This table covers 14 crystals of space group I-42m that contain phosphorus. Its columns give the density and lattice parameter c, computed with LDA using GPAW 26.7.0.

| crystal | density (g/cm³) | c (Å) |
|---|---|---|
| Ga3InP4 | 4.403 | 11.045 |
| In4SbP3 | 5.266 | 11.912 |
| In4AsP3 | 5.153 | 11.735 |
| Ga4As3P | 5.106 | 11.161 |
| NaAg2PS4 | 3.957 | 9.386 |
| NiSi3P4 | 3.264 | 10.298 |
| AlIn3P4 | 4.401 | 11.425 |
| Al4As3P | 3.466 | 11.168 |
| Al3InP4 | 3.148 | 11.038 |
| Al4AsP3 | 2.774 | 10.968 |
| In4As3P | 5.594 | 11.935 |
| InB3P4 | 4.019 | 9.555 |
| AlGa3P4 | 3.722 | 10.872 |
| In4BiP3 | 5.821 | 11.993 |

Now compare the density with the lattice parameter c. Crystals whose density is higher mostly have a larger lattice parameter c too. This is a tendency, not a strict rule. NaAg2PS4 and Al3InP4 break the pattern. The density of NaAg2PS4 is higher: 3.957 g/cm³ against 3.148 g/cm³. But its lattice parameter c is smaller: 9.386 Å against 11.038 Å. Now split the table. 5 crystals contain aluminium. Their mean density is 3.502 g/cm³. The others average 4.731 g/cm³.